### Computed degree of spin polarisation near the Fermi level and density of states near the Fermi level of crystals of three elements

The following degree of spin polarisation near the Fermi level and density of states near the Fermi level of 8 crystals of three elements were calculated with VASP 6.6.1 at the rSCAN level. The geometries were relaxed with r2SCAN prior to these calculations. Values of mean atomic mass come from the chemical formula rather than from the calculations.

| crystal | structure | degree of spin polarisation (%) | DOS within 0.2 eV of the Fermi level (states/eV per atom) | mean atomic mass (u) |
|---|---|---|---|---|
| Fe3SeO6 | R3 | 12.4 | 0.87 | 34 |
| Fe3TeO6 | R3 | 12.8 | 0.79 | 39 |
| SrRuO3 | cubic perovskite | 62.6 | 0.24 | 47 |
| LaCoO3 | cubic perovskite | 80.8 | 0.83 | 49 |
| CdCoO2 | P4/mmm | 92.1 | 0.25 | 51 |
| NiBiO3 | R3m | 98.3 | 0.13 | 63 |
| Mn2Ni5Pt | P4/mmm | 25.9 | 0.51 | 75 |
| Mn2Pd5Pt | P4/mmm | 22.1 | 0.82 | 105 |

Among these crystals, the highest degree of spin polarisation near the Fermi level belongs to NiBiO3 and the lowest degree of spin polarisation near the Fermi level to Fe3SeO6. In general, the density of states near the Fermi level is lower where the degree of spin polarisation near the Fermi level is higher. Compare LaCoO3 with Fe3TeO6: the degree of spin polarisation near the Fermi level is 80.8 % against 12.8 %, while the density of states near the Fermi level is 0.83 states/eV per atom against 0.79 states/eV per atom, so the density of states near the Fermi level of LaCoO3 is higher despite its higher degree of spin polarisation near the Fermi level.